Computed shear modulus and mean nearest-neighbour distance of crystals of space group R-3m

We calculated the shear modulus and mean nearest-neighbour distance of 14 crystals of space group R-3m. The method was SevenNet-0, and the program was SevenNet 0.13.0. The results are in the table.

```
crystal      shear modulus (GPa)  mean nearest-neighbour distance (Å)
EuPbTe2                    19.82                                 3.29
MgAg                       17.05                                 2.89
TaPd                       33.57                                 2.86
MnCuTe2                    24.56                                 2.78
Ti3Mo2                     30.10                                 2.71
CoCu                       50.63                                 2.49
NdSiO                      34.29                                 2.38
GdSiO                      28.93                                 2.33
CoNi4Si10                  20.20                                 2.33
ZnCdO2                     34.45                                 2.24
ZrAlC2                    107.11                                 2.24
Hf3V2N5                    70.93                                 2.17
MgZnO2                     65.87                                 2.14
Ca3Ta4SnO14                85.62                                 2.07
```

ZrAlC2 had the highest shear modulus in the table, 107.11 GPa. MgAg had the lowest, 17.05 GPa. We saw a tendency in the table. Where the shear modulus was higher, the mean nearest-neighbour distance was mostly smaller.

TaPd went against this. Its shear modulus was higher than that of CoNi4Si10 (33.57 GPa against 20.20 GPa). Yet its mean nearest-neighbour distance was larger: 2.86 Å against 2.33 Å. CoCu was another exception. Its shear modulus was higher than that of GdSiO (50.63 GPa against 28.93 GPa). Yet its mean nearest-neighbour distance was larger than that of GdSiO (2.49 Å against 2.33 Å).